Calculated density of states near the Fermi level and distance to the site's neighbours of point defects in crystals that contain hafnium

The table below lists the density of states near the Fermi level and distance to the site's neighbours of 9 point defects in crystals that contain hafnium, all calculated with r2SCAN in the unnamed code.

| crystal | crystal structure | defect | DOS within 0.4 eV of the Fermi level (states/eV per atom) | mean distance to neighbours (Å) |
|---|---|---|---|---|
| Hf4TiC2N3 | R3m | Ta-doped, cell of 30 atoms | 0.25 | 2.2672 |
| ZrHfC | Pmn2_1 | Y-doped, cell of 24 atoms | 0.61 | 2.4241 |
| HfTi3C2N2 | Pm | V-doped, cell of 32 atoms | 0.32 | 2.1335 |
| HfNi2 | cubic Laves | Ti-doped, cell of 24 atoms | 0.74 | 2.8408 |
| Hf4TiN5 | I4/mmm | Nb-doped, cell of 50 atoms | 0.33 | 2.2731 |
| Hf2Cu | I4/mmm | 5.56% Zr, −0.8% biaxial strain in the (001) plane | 0.51 | 3.0148 |
| Hf2TiNb3N6 | P3m1 | 16.7% O | 0.34 | 2.2956 |
| HfTi3 | P4/mmm | Ta-doped, cell of 32 atoms | 1.53 | 2.9851 |
| HfNbW2C3 | R3m | Mo-doped, cell of 28 atoms | 0.31 | 2.1667 |

The distance to the site's neighbours and the density of states near the Fermi level tend to rise together: a larger distance to the site's neighbours mostly goes with a higher density of states near the Fermi level. Compare Ta-doped Hf4TiC2N3 with V-doped HfTi3C2N2. The distance to the site's neighbours is 2.2672 Å for Ta-doped Hf4TiC2N3 and 2.1335 Å for V-doped HfTi3C2N2, so Ta-doped Hf4TiC2N3 has the larger distance to the site's neighbours, but its density of states near the Fermi level is lower: 0.25 states/eV per atom against 0.32 states/eV per atom. A further exception is Hf2Cu with 5.56% Zr, which has a larger distance to the site's neighbours than Ti-doped HfNi2 (3.0148 Å compared with 2.8408 Å) but a lower density of states near the Fermi level (0.51 states/eV per atom compared with 0.74 states/eV per atom).